**Distance to the site's neighbours, change in volume per atom, density of states near the Fermi level and substitution energy for a set of point defects in crystals that contain nitrogen**

The distance to the site's neighbours, change in volume per atom, density of states near the Fermi level and substitution energy shown below were computed for 9 point defects in crystals that contain nitrogen using r2SCAN in the unnamed code.

```
crystal     crystal structure                      defect  mean distance to neighbours (Å)  change in volume (%)  DOS within 0.4 eV of the Fermi level (states/eV per atom)  substitution energy (eV)
W2MoN3                    R32   C-doped, cell of 24 atoms                            2.170                 0.172                                                      0.501                     -0.41
Ti2InN               P6_3/mmc  Hf-doped, cell of 32 atoms                            2.182                 1.183                                                      0.503                      0.32
Zr2Ti3N5                 R-3m  Ta-doped, cell of 40 atoms                            2.205                -0.723                                                      0.377                      1.56
ZrHf3Ti2N6               C2/m  Ru-doped, cell of 24 atoms                            2.234                 0.261                                                      0.333                      4.63
Hf8CN4                   R-3m  Zr-doped, cell of 52 atoms                            2.283                 0.145                                                      0.418                     -0.11
Ti2CN                    R-3m   F-doped, cell of 28 atoms                            2.301                 1.487                                                      0.320                     -0.93
Zr4HfC2N3                  Cm   O-doped, cell of 30 atoms                            2.381                -0.391                                                      0.253                     -3.07
ZrN                 rock salt   O-doped, cell of 32 atoms                            2.389                 0.170                                                      0.311                     -1.47
Ca4In2N              I4_1/amd  Se-doped, cell of 28 atoms                            2.771                 5.705                                                      0.241                     -0.62
```

Among these crystals, Ru-doped ZrHf3Ti2N6 has the highest substitution energy, at 4.63 eV, while O-doped Zr4HfC2N3 has the lowest, at -3.07 eV. In most cases, a crystal with a higher substitution energy than another has a smaller distance to the site's neighbours. An example of an exception is provided by Ru-doped ZrHf3Ti2N6 and C-doped W2MoN3. The substitution energy is higher for Ru-doped ZrHf3Ti2N6 (4.63 eV) than for C-doped W2MoN3 (-0.41 eV), but the distance to the site's neighbours is larger for Ru-doped ZrHf3Ti2N6, at 2.234 Å against 2.170 Å. Se-doped Ca4In2N and O-doped Zr4HfC2N3 form one more exception. The substitution energy is higher for Se-doped Ca4In2N (-0.62 eV) than for O-doped Zr4HfC2N3 (-3.07 eV), whereas the distance to the site's neighbours of Se-doped Ca4In2N is larger, with 2.771 Å against 2.381 Å for O-doped Zr4HfC2N3. The 4 crystals that contain titanium have a mean substitution energy of 1.40 eV, compared with -1.14 eV for the rest.

Throughout, the defects are neutral, and the energies assume that atoms are exchanged with the pure elements.